Here we have 9 crystals of space group Cmmm that contain chlorine. For each one the table gives the band gap and lattice parameter c. These are calculated values, from rev-vdW-DF2 runs in CP2K 2026.2.

\begin{tabular}{lrr}
\hline
crystal & band gap (eV) & c (Å) \\
\hline
PbBrCl & 2.678 & 4.5676 \\
SnBrCl & 1.775 & 4.4358 \\
GaCuCl4 & 0.000 & 3.6002 \\
Cs2Ca2BrCl5 & 4.963 & 5.3988 \\
SrBrCl & 4.587 & 4.5771 \\
CaBrCl & 4.655 & 4.2521 \\
K2Ca2BrCl5 & 4.287 & 5.3243 \\
Na6BrCl5 & 4.746 & 5.7072 \\
Rb2Ca2BrCl5 & 4.532 & 5.3517 \\
\hline
\end{tabular}

The band gap and the lattice parameter c tend to rise together in this table. A crystal with a larger band gap will most often have a larger lattice parameter c. A few may break the pattern. Here is a case that breaks the rule. CaBrCl has a band gap of 4.655 eV, K2Ca2BrCl5 one of 4.287 eV. So the band gap is larger for CaBrCl. Its lattice parameter c is 4.2521 Å, though, and that is smaller than 5.3243 Å for K2Ca2BrCl5. A similar band gap does not mean a similar lattice parameter c. CaBrCl and Na6BrCl5 show this. The band gap is 4.655 eV against 4.746 eV, but the lattice parameter c is 4.2521 Å against 5.7072 Å.